**Calculated mean nearest-neighbour distance and surface energy of films with (010) faces**

So far, 18 films with (010) faces have been calculated with CHGNet 0.3.0 in the chgnet package, and their mean nearest-neighbour distance and surface energy are listed in the table.

<table>
<tr><th>crystal</th><th>crystal structure</th><th>film</th><th>mean nearest-neighbour distance (Å)</th><th>surface energy (J/m²)</th></tr>
<tr><td>Al6Sb3As2P(010)</td><td>Cm</td><td>6.2 Å</td><td>2.450</td><td>0.369</td></tr>
<tr><td>Sr2PdO3(010)</td><td>Immm</td><td>7.9 Å</td><td>2.194</td><td>0.643</td></tr>
<tr><td>ZnCd3Se2S2(010)</td><td>Cm</td><td>6.3 Å</td><td>2.462</td><td>0.190</td></tr>
<tr><td>HfGe2(010)</td><td>Cmcm</td><td>7.4 Å</td><td>2.770</td><td>0.654</td></tr>
<tr><td>WMo2(010)</td><td>Fmmm</td><td>11.1 Å</td><td>2.693</td><td>2.049</td></tr>
<tr><td>LaTaO4(010)</td><td>Cmc2_1</td><td>7.3 Å</td><td>2.027</td><td>0.578</td></tr>
<tr><td>WMo3Si8(010)</td><td>Immm</td><td>7.9 Å</td><td>2.537</td><td>0.623</td></tr>
<tr><td>ZrHfO4(010)</td><td>P2_1/m</td><td>3.6 Å</td><td>2.006</td><td>0.686</td></tr>
<tr><td>SnSiO4(010)</td><td>Cmmm</td><td>6.4 Å</td><td>1.849</td><td>0.863</td></tr>
<tr><td>FeNiB2(010)</td><td>Amm2</td><td>7.3 Å</td><td>1.946</td><td>1.558</td></tr>
<tr><td>NbW2Mo(010)</td><td>Cmm2</td><td>9.0 Å</td><td>2.715</td><td>2.074</td></tr>
<tr><td>TaVO5(010)</td><td>P2_1/m</td><td>7.4 Å</td><td>1.792</td><td>0.373</td></tr>
<tr><td>Na2MnCl4(010)</td><td>Pbam</td><td>11.8 Å</td><td>2.577</td><td>0.179</td></tr>
<tr><td>AlB2N3(010)</td><td>Cc</td><td>4.0 Å</td><td>1.467</td><td>1.597</td></tr>
<tr><td>HfPdSi(010)</td><td>Pnma</td><td>3.8 Å</td><td>2.553</td><td>1.207</td></tr>
<tr><td>MgZnO2(010)</td><td>Pmc2_1</td><td>16.8 Å</td><td>1.968</td><td>1.135</td></tr>
<tr><td>TiO2(010)</td><td>Pbca</td><td>13.9 Å</td><td>1.873</td><td>0.732</td></tr>
<tr><td>CsO(010)</td><td>Immm</td><td>6.4 Å</td><td>2.181</td><td>0.024</td></tr>
</table>

In this table, mean nearest-neighbour distance and surface energy show no clear relation to each other. The highest surface energy in the table belongs to NbW2Mo(010), at 2.074 J/m², and the lowest to CsO(010), at 0.024 J/m².